# Crystals that contain lead: calculated density, density of states near the Fermi level and formation energy

Using VASP at the PBEsol level, I obtained the density, density of states near the Fermi level and formation energy for 15 crystals that contain lead, as tabulated below.

\begin{tabular}{lrrr}
\hline
crystal & density (g/cm³) & DOS within 0.2 eV of the Fermi level (states/eV per atom) & formation energy (eV/atom) \\
\hline
Si2Ge3Pb (P3m1) & 5.413 & 0.2 & 0.1971 \\
SiSn3Pb2 (P3m1) & 6.471 & 0.2 & 0.2183 \\
Ti2NbPbO6 (P4/mmm) & 7.140 & 0.7 & -2.0923 \\
BaAl2PbO6 (P4/mmm) & 7.333 & 0.5 & -2.2663 \\
Ti3Pb2S2 (R-3m) & 7.340 & 0.8 & -0.6492 \\
SrZrRuPbO6 (Pmmm) & 7.452 & 0.5 & -2.2089 \\
CoPb3S4 (Cmmm) & 7.615 & 0.5 & -0.2792 \\
LaV2PbO5 (P4/mmm) & 7.821 & 0.6 & -2.2768 \\
MgNi4Si2Pb (P-6m2) & 7.961 & 0.3 & -0.3707 \\
Zn2Ge2Pb (I4/mmm) & 8.075 & 0.3 & 0.1113 \\
GePb4C3 (Amm2) & 9.026 & 0.2 & 1.3098 \\
RePbO3 (P6\_3mc) & 9.284 & 0.4 & -1.1411 \\
Co2PtPbO4 (P2/m) & 10.746 & 0.3 & -0.9258 \\
NaInPtPb (F-43m) & 11.026 & 0.3 & -0.1931 \\
HgPb (WC type) & 12.635 & 0.4 & 0.0004 \\
\hline
\end{tabular}

Crystals with a higher density of states near the Fermi level tend to have a lower formation energy. Compare Ti3Pb2S2 and BaAl2PbO6. The density of states near the Fermi level of Ti3Pb2S2 is higher (0.8 states/eV per atom against 0.5 states/eV per atom), but its formation energy is higher (-0.6492 eV/atom against -2.2663 eV/atom), contrary to the tendency. I find another exception in CoPb3S4 and Co2PtPbO4. With 0.5 states/eV per atom against 0.3 states/eV per atom, CoPb3S4 has the higher density of states near the Fermi level, but its formation energy is higher than that of Co2PtPbO4, at -0.2792 eV/atom compared with -0.9258 eV/atom.